Calculated mean nearest-neighbour distance, Poisson's ratio and shear modulus for crystals of two elements

This table gives calculated mean nearest-neighbour distance, Poisson's ratio and shear modulus for 9 crystals of two elements. All values come from PBE+SOC calculations that we run in the unnamed plane-wave code.

```
crystal,mean nearest-neighbour distance (Å),Poisson's ratio,shear modulus (GPa)
NbC (rock salt),2.24,0.2257,202.5
HfC (rock salt),2.32,0.1914,182.7
TiC (rock salt),2.17,0.2128,178.8
ScN (rock salt),2.26,0.1901,156.1
HfN (rock salt),2.27,0.2550,155.0
NbN (rock salt),2.21,0.3279,119.9
CdSe (wurtzite),2.68,0.3519,14.7
BaCa3 (Fm-3m),3.92,0.2755,7.6
BaSr3 (Fm-3m),4.18,0.2822,5.6
```

At 0.3519, the Poisson's ratio of CdSe is the highest Poisson's ratio in the table. The lowest Poisson's ratio belongs to ScN, with 0.1901. The Poisson's ratio and the shear modulus mostly move in opposite directions: a higher Poisson's ratio usually comes with a lower shear modulus. The trend breaks for NbC and ScN. Although the Poisson's ratio of NbC is higher (0.2257, compared with 0.1901 for ScN), the shear modulus of NbC is higher (202.5 GPa, compared with 156.1 GPa). For the Poisson's ratio, we find a mean of 0.2100 among the 3 crystals that contain carbon and a mean of 0.2804 among the others.